**Computed electron affinity, surface energy, mean nearest-neighbour distance and minimum direct gap for films with (110) faces**

The table below lists 7 films with (110) faces with their electron affinity, surface energy, mean nearest-neighbour distance and minimum direct gap, all calculated with PBE in GPAW.

```
crystal       crystal structure    film  electron affinity (eV)  surface energy (J/m²)  mean nearest-neighbour distance (Å)  minimum direct gap (eV)
LiPS3(110)                 C2/m  16.9 Å                   4.465                    0.0                               2.1346                    2.027
CsI(110)              CsCl type  13.2 Å                   1.595                    0.1                               3.9851                    3.356
KCl(110)              CsCl type  10.8 Å                   1.349                    0.2                               3.2790                    4.215
CdS(110)            zinc blende  14.6 Å                   4.564                    0.4                               2.5246                    1.414
InP(110)            zinc blende  12.6 Å                   4.181                    0.6                               2.5545                    1.012
YScInN3(110)               I4mm   7.1 Å                   2.941                    0.8                               2.2527                    0.774
NbNO(110)                I4_1md   7.0 Å                   4.487                    1.3                               1.8733                    1.848
```

Of all entries, CdS(110) has the largest electron affinity (4.564 eV), while the electron affinity of KCl(110) is smallest (1.349 eV). There is a tendency for the electron affinity to be smaller where the mean nearest-neighbour distance is larger. Compare CdS(110) with LiPS3(110): at 2.5246 Å against 2.1346 Å, the mean nearest-neighbour distance of CdS(110) is larger, while its electron affinity of 4.564 eV is larger than the 4.465 eV of LiPS3(110).